## Minimum optical phonon frequency, density and maximum zone-centre phonon frequency without LO shift across crystals of space group P4/mmm

Computed with MACE-MPA-0 (MACE 0.3.16): minimum optical phonon frequency, density and maximum zone-centre phonon frequency without LO shift for 14 crystals of space group P4/mmm.

```
crystal      min. optical phonon at Γ (cm⁻¹)  density (g/cm³)  max. phonon at Γ, no LO shift (cm⁻¹)
FeAuPd6                                 87.2           12.007                                   204
MnNi9Pt2                                80.9           11.261                                   240
TlPd5Se                                 67.7           11.117                                   166
Sr2TiCrO6                              −43.8            5.104                                   597
Mn3Zn4Re                               −72.0            9.165                                   246
Cs2LiGaI6                              −95.7            4.180                                   166
NbSnPb2Se6                            −110.2            6.410                                   256
Ba2NbSbO6                             −130.2            6.253                                   578
Y2TiCoO6                              −148.8            5.481                                   678
BaZr2SnO6                             −151.3            5.887                                   729
CaHfAl2O6                             −178.9            6.133                                   821
ZrTiGe2O6                             −265.4            4.728                                   747
Ba2VSiO6                              −335.3            6.183                                   551
Ba2LaVCu2O8                           −338.0            6.348                                   592
```

- The minimum optical phonon frequency ranges from −338.0 cm⁻¹ for Ba2LaVCu2O8 to 87.2 cm⁻¹ for FeAuPd6.
- Where the minimum optical phonon frequency is higher, the maximum zone-centre phonon frequency without LO shift is mostly lower.
- An exception: Y2TiCoO6 has a higher minimum optical phonon frequency than Ba2VSiO6 (−148.8 cm⁻¹, −335.3 cm⁻¹), and still its maximum zone-centre phonon frequency without LO shift is higher (678 cm⁻¹, 551 cm⁻¹).
- The minimum optical phonon frequency averages −199.0 cm⁻¹ over the 8 crystals that contain oxygen and −7.0 cm⁻¹ over the rest.

Any negative phonon frequency in the table is really an imaginary frequency, so this form of the structure is not stable.